**Table of minimum direct gap, mean nearest-neighbour distance and ionisation energy for films with (010) faces**

The table below lists the minimum direct gap, mean nearest-neighbour distance and ionisation energy of 10 films with (010) faces. All values were calculated with r2SCAN in VASP 6.6.1.

| crystal | crystal structure | film | minimum direct gap (eV) | mean nearest-neighbour distance (Å) | ionisation energy (eV) |
|---|---|---|---|---|---|
| Pb3TeSe2(010) | C2/c | 13.2 Å | 1.018 | 2.925 | 4.872 |
| PbCl2(010) | Pnma | 6.7 Å | 3.246 | 2.811 | 7.587 |
| BiSI(010) | Pnma | 8.4 Å | 2.434 | 2.682 | 6.303 |
| Tl3AsSe2S(010) | Cm | 9.6 Å | 1.694 | 2.618 | 4.836 |
| Ga6As5P(010) | Cm | 11.9 Å | 1.566 | 2.404 | 5.203 |
| Zn2BeSeS2(010) | Imm2 | 5.6 Å | 3.026 | 2.185 | 5.886 |
| HfO2(010) | P2_1/c | 7.7 Å | 2.356 | 2.002 | 3.883 |
| ZrGeO4(010) | P2_1/c | 9.3 Å | 3.497 | 1.866 | 7.914 |
| ZrTiO4(010) | P2_1/m | 7.7 Å | 4.233 | 1.862 | 7.695 |
| NaNO2(010) | Imm2 | 8.1 Å | 2.180 | 1.537 | 6.532 |

Crystals with a larger minimum direct gap tended to have a higher ionisation energy as well. The trend was broken by HfO2(010) and Ga6As5P(010): although the minimum direct gap of HfO2(010) (2.356 eV) was larger than that of Ga6As5P(010) (1.566 eV), its ionisation energy (3.883 eV) was lower than that of Ga6As5P(010) (5.203 eV). Splitting the table into the 4 crystals that contain oxygen and the rest gave a mean minimum direct gap of 3.067 eV for the first group and 2.164 eV for the second. The minimum direct gap ranged from 1.018 eV for Pb3TeSe2(010) to 4.233 eV for ZrTiO4(010).